**Computed minimum direct gaps for crystals that contain indium**

The following 11 crystals that contain indium are shown with minimum direct gaps. The calculations used PBEsol and were run in CP2K. All calculations start from structures relaxed with PBE. The mean atomic mass is fixed by the formula. It is not an output of the calculations.

```json
[
  {"crystal": "InBiTeS2", "structure": "Imm2", "mean atomic mass (u)": 103.10, "minimum direct gap (eV)": 1.28},
  {"crystal": "Al2InSb3", "structure": "Imm2", "mean atomic mass (u)": 89.01, "minimum direct gap (eV)": 0.61},
  {"crystal": "InSbTeS2", "structure": "Imm2", "mean atomic mass (u)": 85.66, "minimum direct gap (eV)": 0.16},
  {"crystal": "InAsTeS2", "structure": "Imm2", "mean atomic mass (u)": 76.29, "minimum direct gap (eV)": 0.18},
  {"crystal": "Sc2Hf2InN5", "structure": "R-3m", "mean atomic mass (u)": 63.17, "minimum direct gap (eV)": 0.88},
  {"crystal": "Al3In3As2P4", "structure": "Cm", "mean atomic mass (u)": 58.26, "minimum direct gap (eV)": 1.07},
  {"crystal": "Ba2NbInO6", "structure": "P4/mmm", "mean atomic mass (u)": 57.84, "minimum direct gap (eV)": 1.43},
  {"crystal": "ScGa2InN4", "structure": "P3m1", "mean atomic mass (u)": 44.41, "minimum direct gap (eV)": 0.99},
  {"crystal": "YSc2InN4", "structure": "R3m", "mean atomic mass (u)": 43.71, "minimum direct gap (eV)": 1.49},
  {"crystal": "Sc2InN3", "structure": "Immm", "mean atomic mass (u)": 41.13, "minimum direct gap (eV)": 1.57},
  {"crystal": "Al7InN8", "structure": "P3m1", "mean atomic mass (u)": 25.98, "minimum direct gap (eV)": 1.34}
]
```

The minimum direct gap is largest for Sc2InN3 (1.57 eV) and smallest for InSbTeS2 (0.16 eV). Where the mean atomic mass is higher, the minimum direct gap is mostly smaller. This does not hold for InBiTeS2 and InAsTeS2. InBiTeS2 has the higher mean atomic mass of the two, 103.10 u against 76.29 u. Its minimum direct gap of 1.28 eV is larger than the 0.18 eV of InAsTeS2. Of these crystals, 3 contain sulfur. Their mean minimum direct gap is 0.54 eV, against 1.17 eV for the others. Some of these crystals exist only on paper. Calculations of this kind do not show which ones can be made.